We calculated the maximum shift of a host atom, defect formation energy and maximum gap near the Fermi level of 14 point defects in crystals that contain silicon with PBE in the unnamed plane-wave code, and the results are listed below.

```json
[
  {"crystal": "SiGe3", "crystal structure": "R-3m", "defect": "Ge-on-Si antisite, cell of 72 atoms", "max. shift of a host atom (Å)": 0.05, "defect formation energy (eV)": -0.06, "max. gap near the Fermi level (eV)": 0.259},
  {"crystal": "Si3N4", "crystal structure": "I-43d", "defect": "N vacancy, cell of 27 atoms", "max. shift of a host atom (Å)": 0.08, "defect formation energy (eV)": 3.42, "max. gap near the Fermi level (eV)": 1.852},
  {"crystal": "SiGe3O8", "crystal structure": "P2/m", "defect": "Si-on-Ge antisite (site 2 of 2), cell of 48 atoms", "max. shift of a host atom (Å)": 0.09, "defect formation energy (eV)": -2.88, "max. gap near the Fermi level (eV)": 1.914},
  {"crystal": "ZrSi2Ge2SnN8", "crystal structure": "Pm", "defect": "Si-on-Ge antisite (site 2 of 2), cell of 28 atoms", "max. shift of a host atom (Å)": 0.11, "defect formation energy (eV)": -2.22, "max. gap near the Fermi level (eV)": 1.869},
  {"crystal": "Si2Sn", "crystal structure": "C2/m", "defect": "Sn-on-Si antisite (next to 3 Si and 1 Sn), cell of 36 atoms", "max. shift of a host atom (Å)": 0.18, "defect formation energy (eV)": 0.33, "max. gap near the Fermi level (eV)": 0.293},
  {"crystal": "SiSnC2", "crystal structure": "P6_3mc", "defect": "Si-on-Sn antisite, cell of 32 atoms", "max. shift of a host atom (Å)": 0.22, "defect formation energy (eV)": -2.19, "max. gap near the Fermi level (eV)": 1.145},
  {"crystal": "HfSiO4", "crystal structure": "I4_1/amd", "defect": "O vacancy, cell of 35 atoms", "max. shift of a host atom (Å)": 0.23, "defect formation energy (eV)": 5.62, "max. gap near the Fermi level (eV)": 3.104},
  {"crystal": "ZnSiO3", "crystal structure": "R-3", "defect": "Zn-on-Si antisite, cell of 40 atoms", "max. shift of a host atom (Å)": 0.24, "defect formation energy (eV)": 7.16, "max. gap near the Fermi level (eV)": 3.126},
  {"crystal": "Mg2SiSnN4", "crystal structure": "I-4", "defect": "Sn-on-Si antisite, cell of 40 atoms", "max. shift of a host atom (Å)": 0.28, "defect formation energy (eV)": 3.64, "max. gap near the Fermi level (eV)": 1.943},
  {"crystal": "TiSi2O6", "crystal structure": "C2", "defect": "Si-on-Ti antisite, cell of 36 atoms", "max. shift of a host atom (Å)": 0.30, "defect formation energy (eV)": 0.93, "max. gap near the Fermi level (eV)": 4.115},
  {"crystal": "LiSiNO", "crystal structure": "Pca2_1", "defect": "Li-on-Si antisite, cell of 32 atoms", "max. shift of a host atom (Å)": 0.32, "defect formation energy (eV)": 8.47, "max. gap near the Fermi level (eV)": 4.722},
  {"crystal": "SiC", "crystal structure": "P6_3mc", "defect": "Si vacancy (site 2 of 2), cell of 31 atoms", "max. shift of a host atom (Å)": 0.33, "defect formation energy (eV)": 6.23, "max. gap near the Fermi level (eV)": 0.812},
  {"crystal": "ScInSiGeO7", "crystal structure": "P1", "defect": "O vacancy (site 6 of 7), cell of 32 atoms", "max. shift of a host atom (Å)": 0.58, "defect formation energy (eV)": 5.14, "max. gap near the Fermi level (eV)": 2.107},
  {"crystal": "Si5GeN8", "crystal structure": "I-4", "defect": "N interstitial, cell of 29 atoms", "max. shift of a host atom (Å)": 0.64, "defect formation energy (eV)": 4.45, "max. gap near the Fermi level (eV)": 1.230}
]
```

A higher defect formation energy mostly goes with a larger maximum shift of a host atom here, although the trend is not strict. Not all crystals follow this pattern. The defect formation energy is higher for the N vacancy in Si3N4 (3.42 eV) than for the Si-on-Sn antisite in SiSnC2 (-2.19 eV), whereas the maximum shift of a host atom of the N vacancy in Si3N4 (0.08 Å) is smaller than that of the Si-on-Sn antisite in SiSnC2 (0.22 Å). No crystal here goes above the maximum shift of a host atom of the N interstitial in Si5GeN8, which is 0.64 Å, or below that of the Ge-on-Si antisite in SiGe3, which is 0.05 Å.